Iridium-doped crystals and their change in volume per atom, density of states near the Fermi level and distance to the site's neighbours

Let's start with the table. It has 16 iridium-doped crystals, and the change in volume per atom, density of states near the Fermi level and distance to the site's neighbours for each come from calculations with HSE06 in the unnamed plane-wave code.

| crystal | crystal structure | defect | change in volume (%) | DOS within 0.4 eV of the Fermi level (states/eV per atom) | mean distance to neighbours (Å) |
|---|---|---|---|---|---|
| AuSn | NiAs type | Ir-doped, cell of 32 atoms | −1.898 | 0.3 | 2.748 |
| Al | Immm | Ir-doped, cell of 48 atoms | −1.173 | 0.3 | 2.757 |
| Ti | hcp | Ir-doped, cell of 36 atoms | −0.940 | 0.7 | 2.860 |
| TiPt3 | Cu3Au type | Ir-doped, cell of 32 atoms | −0.315 | 0.3 | 2.742 |
| Al2Pt | antifluorite | Ir-doped, cell of 24 atoms | −0.306 | 0.3 | 2.523 |
| Ag3Pt | Cu3Au type | Ir-doped, cell of 32 atoms | −0.252 | 0.3 | 2.861 |
| AgPt3 | Cu3Au type | Ir-doped, cell of 32 atoms | −0.192 | 0.6 | 2.774 |
| AlPt | P2_13 | Ir-doped, cell of 32 atoms | −0.184 | 0.2 | 2.578 |
| Ru | hcp | Ir-doped, cell of 36 atoms | 0.153 | 0.6 | 2.663 |
| Al6CoRh2Ru3 | Cmmm | Ir-doped, cell of 48 atoms | 0.556 | 0.3 | 2.595 |
| AlRu | CsCl type | Ir-doped, cell of 32 atoms | 0.667 | 0.5 | 2.567 |
| Hf4Co7Ge6 | Im-3m | Ir-doped, cell of 34 atoms | 0.920 | 0.3 | 2.542 |
| TaAlCo2 | Heusler | Ir-doped, cell of 32 atoms | 1.315 | 0.2 | 2.631 |
| AlFeCo2 | Heusler | Ir-doped, cell of 32 atoms | 1.817 | 0.4 | 2.534 |
| TiCo2 | cubic Laves | Ir-doped, cell of 24 atoms | 2.123 | 0.9 | 2.400 |
| CoSi2 | fluorite | Ir-doped, cell of 24 atoms | 2.667 | 0.3 | 2.424 |

Among these crystals, Ir-doped Ag3Pt has the largest distance to the site's neighbours, 2.861 Å, while Ir-doped TiCo2 has the smallest, 2.400 Å. There's a tendency here in the other direction. Where the change in volume per atom is larger, the distance to the site's neighbours is usually smaller. Against the trend, Ir-doped TaAlCo2 has a larger change in volume per atom than Ir-doped Al2Pt, 1.315 % against −0.306 %, and a distance to the site's neighbours that is larger, 2.631 Å against 2.523 Å. Averaged over the 6 crystals that contain cobalt, the distance to the site's neighbours is 2.521 Å, while the others come to 2.707 Å.